A table of formation energy, density and volume per atom for crystals that contain oxygen

Using VASP with LDA, the formation energy, density and volume per atom were calculated for 16 crystals that contain oxygen, and the table below gives the values. Unlike the other columns, the mean atomic mass is not calculated but follows directly from the formula.

| crystal | structure | formation energy (eV/atom) | density (g/cm³) | volume per atom (Å³) | mean atomic mass (u) |
|---|---|---|---|---|---|
| ZrTi2Pb3O9 | P4mm | -2.72 | 8.29 | 12.7 | 63.5 |
| WSnO5 | Amm2 | -2.12 | 6.60 | 13.8 | 54.6 |
| ZnCuO2 | P-4m2 | -1.18 | 6.05 | 11.0 | 40.2 |
| HfGeSn2O8 | P-1 | -2.49 | 7.56 | 11.3 | 51.4 |
| ZrHf2GeO8 | Pmm2 | -3.33 | 8.60 | 10.4 | 54.1 |
| GaInBi2O6 | P-3m1 | -1.36 | 8.09 | 14.3 | 69.8 |
| MgZn2O3 | Cm | -2.15 | 4.91 | 11.5 | 33.8 |
| CoHgPd2O4 | C2/m | -0.73 | 9.03 | 12.3 | 67.0 |
| ZrHfO4 | I-4m2 | -3.88 | 6.73 | 13.7 | 55.6 |
| LiTaO3 | P4/mbm | -2.96 | 7.08 | 11.1 | 47.2 |
| ZrSiO4 | P-4m2 | -3.02 | 5.20 | 9.7 | 30.6 |
| LiNbO3 | R3c | -2.96 | 4.83 | 10.2 | 29.6 |
| Sc2TaNbO8 | P2 | -3.55 | 6.03 | 11.3 | 41.0 |
| Lu2AlGaO6 | P-6m2 | -3.38 | 7.97 | 11.3 | 54.3 |
| NbWO4 | I-4m2 | -2.60 | 8.64 | 10.9 | 56.8 |
| VIr3O8 | C2/m | -1.58 | 10.25 | 10.2 | 63.0 |

On the whole, a higher density goes with a higher mean atomic mass in this table. HfGeSn2O8 and WSnO5 run against this tendency: the density of HfGeSn2O8 is higher (7.56 g/cm³ against 6.60 g/cm³), yet its mean atomic mass is lower (51.4 u against 54.6 u). Although its atoms are heavier, WSnO5 is the less dense of the two. The reason is that they take up more room, with a volume per atom of 13.8 Å³ against 11.3 Å³ for HfGeSn2O8, and density is mean atomic mass divided by volume per atom. With 10.25 g/cm³, VIr3O8 shows the highest density of the set, whereas LiNbO3, at 4.83 g/cm³, shows the lowest density.